## Table: density of states near the Fermi level, work function and surface energy for films with (10-10) faces

Below are the density of states near the Fermi level, work function and surface energy of 10 films with (10-10) faces. None of these numbers comes from experiment. They were all calculated in Quantum ESPRESSO at the PBEsol level.

\begin{tabular}{lrrrrr}
\hline
crystal & crystal structure & film & DOS within 0.2 eV of the Fermi level (states/eV per atom) & work function (eV) & surface energy (J/m²) \\
\hline
Pt2Ge(10-10) & P-62m & 11.7 Å & 0.3 & 5.153 & 1.60 \\
NbSiC2(10-10) & P6\_3mc & 13.9 Å & 0.3 & 4.753 & 1.58 \\
CuAuSb2(10-10) & P-3m1 & 11.1 Å & 0.3 & 4.436 & 0.53 \\
TiPdGe(10-10) & P-62m & 13.2 Å & 0.5 & 4.415 & 1.84 \\
TaCu(10-10) & R-3m & 4.0 Å & 0.9 & 4.270 & 2.24 \\
TaCo2(10-10) & P6\_3/mmc & 4.1 Å & 1.5 & 4.209 & 3.17 \\
Ta2N(10-10) & P-31m & 18.2 Å & 0.5 & 4.133 & 3.18 \\
TiNbAlC(10-10) & P-3m1 & 13.3 Å & 0.6 & 3.866 & 2.99 \\
TiTaC2(10-10) & R-3m & 3.6 Å & 0.4 & 3.725 & 3.28 \\
NbN(10-10) & NiAs type & 12.8 Å & 0.4 & 3.690 & 2.60 \\
\hline
\end{tabular}

Which crystal has the highest surface energy? It is TiTaC2(10-10), at 3.28 J/m². The lowest belongs to CuAuSb2(10-10), at 0.53 J/m². The work function and the surface energy tend to move in opposite directions in this table. A crystal with a larger work function will most often have a lower surface energy. A few may break the pattern. The trend does not hold for every pair. Compare Ta2N(10-10) with NbN(10-10). The work function of Ta2N(10-10) is 4.133 eV, that of NbN(10-10) is 3.690 eV. But the surface energy of Ta2N(10-10) is higher, at 3.18 J/m² against 2.60 J/m².